The table we put together listed the net spin moment per atom, degree of spin polarisation near the Fermi level and density of states near the Fermi level of 8 crystals that contain ruthenium, all calculated with HSE06 in the unnamed code.

| crystal | net moment per atom (μB) | degree of spin polarisation (%) | DOS within 0.2 eV of the Fermi level (states/eV per atom) |
|---|---|---|---|
| Fe2RuSn (F-43m) | 1.6 | 31.7 | 0.548 |
| Fe7Ru (Fm-3m) | 2.9 | 71.0 | 0.544 |
| Ba2SrRuSe6 (R-3) | 0.4 | 80.2 | 0.410 |
| Ba2SrRuS6 (R-3) | 0.4 | 99.2 | 0.279 |
| Sr2LiRuO6 (I4/m) | 0.1 | 100.0 | 0.240 |
| Ca2LiRuO6 (I4/m) | 0.1 | 100.0 | 0.227 |
| Ni2Ru2SiGe (P4mm) | 0.6 | 50.9 | 0.174 |
| NiRuGe (P4/nmm) | 0.6 | 46.9 | 0.160 |

When we lined up net spin moment per atom against degree of spin polarisation near the Fermi level, the crystals with a larger net spin moment per atom mostly had a lower degree of spin polarisation near the Fermi level, though not in every case. An exception we marked was Fe7Ru. Its net spin moment per atom of 2.9 μB was larger than the 0.6 μB of NiRuGe, but its degree of spin polarisation near the Fermi level of 71.0 % came out higher than the 46.9 % of NiRuGe. When we split the table, the 3 crystals that contain strontium averaged a net spin moment per atom of 0.3 μB and the rest one of 1.2 μB.